For 13 crystals of four elements, I calculated the net spin moments per atom with LDA in SIESTA, and the results are in the table below. The crystal structures were relaxed with PBEsol before these calculations. The average atomic mass column needs no calculation beyond the formula itself.

```
crystal       structure  net moment per atom (μB)  mean atomic mass (u)
Li3Co2NiO6         C2/m                      0.08                    24
Ti3V3Si2Ge          P-6                      0.00                    47
Li4In2CoCu          R3m                      0.00                    47
Al4CoNi2Rh         Fmm2                      0.01                    48
Hf2TiRuO8          C222                      0.16                    53
Co5NiSi3Ge3        Imm2                      0.13                    55
TaNbCrN3           P3m1                      0.33                    61
MnFeNi9Pt          Amm2                      0.91                    70
Cs2Cu2Br3Cl3         Cm                      0.00                    74
TaFePb2O6          C2/m                      0.49                    75
MnCdTeSe             Cm                      0.00                    93
Ti2Ta2NiRu5        P4mm                      0.00                   102
MnFe3Pd2Pt2        Pmmm                      1.61                   103
```

On average, the net spin moment per atom is 1.00 μB for the 3 crystals that contain iron and 0.07 μB for the others. I can't see any clear relation between the net spin moment per atom and the mean atomic mass in this table.